For 6 iridium-doped crystals, we calculate the distance to the site's neighbours, change in volume per atom and substitution energy with PET-OMat-S+D3(BJ), running the calculations in UPET, and collect the results in the table below.

| crystal | crystal structure | defect | mean distance to neighbours (Å) | change in volume (%) | substitution energy (eV) |
|---|---|---|---|---|---|
| AlN | wurtzite | Ir-doped, cell of 48 atoms | 2.06 | 0.8 | 7.5 |
| TaInO4 | P2/c | Ir-doped, cell of 24 atoms | 1.99 | -0.4 | 8.7 |
| RuAs2 | Pnnm | Ir-doped, cell of 24 atoms | 2.49 | 0.2 | -0.2 |
| InSe | P-6m2 | Ir-doped, cell of 32 atoms | 2.45 | -1.4 | 2.8 |
| WSe2 | P6_3/mmc | Ir-doped, cell of 24 atoms | 2.55 | 0.2 | 2.5 |
| SnS2 | Fd-3m | Ir-doped, cell of 24 atoms | 2.38 | -0.9 | 0.2 |

The table shows an opposing tendency: a larger distance to the site's neighbours usually goes with a lower substitution energy. With a distance to the site's neighbours of 2.45 Å, Ir-doped InSe outranks Ir-doped SnS2 at 2.38 Å. Its substitution energy, however, comes out higher: 2.8 eV for Ir-doped InSe against 0.2 eV for Ir-doped SnS2.

The defects carry no charge. Their energies treat atoms as exchanged with the pure elements.